Band gap, electron affinity and ionisation energy across films with (010) faces that contain tin

The band gap, electron affinity and ionisation energy in this table came from LDA calculations run in SIESTA, one for each of the 6 films with (010) faces that contain tin. Before any of this, the crystal structures had been relaxed with PBEsol.

| crystal | crystal structure | film | band gap (eV) | electron affinity (eV) | ionisation energy (eV) |
|---|---|---|---|---|---|
| Cu2SnS3(010) | Cc | 17.1 Å | 0.148 | 4.964 | 5.112 |
| Cd2SnO4(010) | Pbam | 14.9 Å | 0.508 | 5.668 | 6.176 |
| Si5Sn(010) | Imm2 | 11.9 Å, H-capped | 0.532 | 3.872 | 4.404 |
| SiSn(010) | Amm2 | 8.4 Å, H-capped | 1.136 | 3.498 | 4.633 |
| HfSnO4(010) | Cmmm | 13.6 Å | 1.569 | 5.986 | 7.555 |
| HfZn2SnO6(010) | P2_1/c | 10.7 Å | 1.799 | 4.570 | 6.369 |

- For electron affinity, the range ran from 3.498 eV for SiSn(010) up to 5.986 eV for HfSnO4(010).
- We saw electron affinity follow ionisation energy in the main, so that a higher ionisation energy usually went with a larger electron affinity.
- SiSn(010) and Si5Sn(010) were among the cases that broke the trend. With 4.633 eV, SiSn(010) had an ionisation energy that was higher than the 4.404 eV of Si5Sn(010), and still its electron affinity of 3.498 eV was smaller than the 3.872 eV of Si5Sn(010).